## Crystals of space group P-6m2 that contain boron: density and volume per atom

Here are 9 crystals of space group P-6m2 that contain boron together with their density and volume per atom. These values are calculated, not measured: the method is PBEsol, and the program is VASP 6.6.1. The mean atomic mass listed here follows from the formula and does not depend on the calculations.

```
crystal    density (g/cm³)  mean atomic mass (u)  volume per atom (Å³)
AlAu2BC2             10.26                 75.96                12.296
Ag2BC                 7.81                 59.64                12.682
GaAg2Si2B             6.08                 58.74                16.049
WMoB4                 9.88                 53.84                 9.050
GaCu2Si2B             5.39                 43.97                13.551
GaAu2Si2B             9.30                 88.44                15.787
ScBN2                 3.37                 20.95                10.308
Ag4B3C                7.95                 59.49                12.427
CrBC                  5.71                 24.94                 7.252
```

Comparing the columns, crystals with a higher mean atomic mass mostly have a higher density as well. An exception appears with Ag2BC and WMoB4. Although Ag2BC has the higher mean atomic mass (59.64 u against 53.84 u), its density of 7.81 g/cm³ is lower than the 9.88 g/cm³ of WMoB4. The reason Ag2BC is less dense than WMoB4, despite its heavier atoms, is the volume per atom, 12.682 Å³ for Ag2BC against 9.050 Å³ for WMoB4. The density ranges from 3.37 g/cm³ for ScBN2 up to 10.26 g/cm³ for AlAu2BC2. In the sequence GaCu2Si2B 5.39 g/cm³, GaAg2Si2B 6.08 g/cm³, GaAu2Si2B 9.30 g/cm³, only one element is replaced by the next one down its group, and each step raises the density.